Calculated values (PBEsol, VASP) of the mean nearest-neighbour distance and work function are tabulated for 17 films with (111) faces that contain platinum.

```
crystal         crystal structure                     film  mean nearest-neighbour distance (Å)  work function (eV)
InPt3(111)             Cu3Au type                    6.9 Å                                 2.78               5.079
PtSn2(111)               fluorite                   14.9 Å                                 2.76               4.127
Au3Pt(111)             Cu3Au type                    9.3 Å                                 2.82               5.489
PtRu3(111)             Cu3Au type                    4.4 Å                                 2.56               5.273
Ti2Ni3Pt3(111)                  –   9 Å, Ni at the surface                                 2.48               4.736
ZnGaPt6(111)                    –   9 Å, Ga at the surface                                 2.71               5.168
Co3Pt(111)             Cu3Au type                    6.2 Å                                 2.48               5.272
MnPt3(111)             Cu3Au type                    4.5 Å                                 2.69               5.308
Zn2Ag3Pt3(111)                  –   9 Å, Pt at the surface                                 2.68               5.334
ZnPt3(111)             Cu3Au type                    6.7 Å                                 2.70               5.340
Ni3Pt(111)             Cu3Au type                    8.3 Å                                 2.50               5.350
Pt(111)                       fcc                   11.4 Å                                 2.76               5.815
Fe9Pt5Ru6(111)                  –  11 Å, Ru at the surface                                 2.53               5.345
VPt3(111)              Cu3Au type                    4.5 Å                                 2.52               5.551
In2Pt(111)           antifluorite                    7.3 Å                                 2.75               4.126
NdPt3(111)             Cu3Au type                    4.7 Å                                 2.77               3.689
Pt2Ru(111)                      –  14 Å, Ru at the surface                                 2.68               5.379
```

No tendency linking the work function to the mean nearest-neighbour distance can be made out from these values.